The table below collects the minimum direct gaps for 14 crystals with the fluorite structure, computed with G0W0@PBE in VASP. For the structures, we used ones already relaxed with PBE, a separate method from the one used here. As for the mean atomic mass, that's read straight off the formula rather than computed.

```
crystal,minimum direct gap (eV),mean atomic mass (u)
HgF2,2.53,79.5
SrI2,4.97,113.8
ZrO2,5.06,41.1
BaI2,5.46,130.4
PbF2,6.52,81.7
SrBr2,6.61,82.5
BaBr2,6.84,99.0
ZnF2,6.91,34.5
BaCl2,7.88,69.4
SrCl2,7.90,52.8
SrF2,10.10,41.9
BeF2,10.60,15.7
CaF2,10.62,26.0
MgF2,10.74,20.8
```

Most of the time, the crystal with the higher mean atomic mass is the one with the smaller minimum direct gap. Not every pair fits. With 99.0 u, BaBr2 has a higher mean atomic mass than ZrO2 (41.1 u), and still its minimum direct gap of 6.84 eV is larger than that of ZrO2, 5.06 eV. Nothing in the table has a minimum direct gap above that of MgF2, 10.74 eV, or below that of HgF2, 2.53 eV. In mean atomic mass, ZrO2 and SrF2 are almost level, 41.1 u against 41.9 u. In minimum direct gap they are clearly apart, 5.06 eV against 10.10 eV.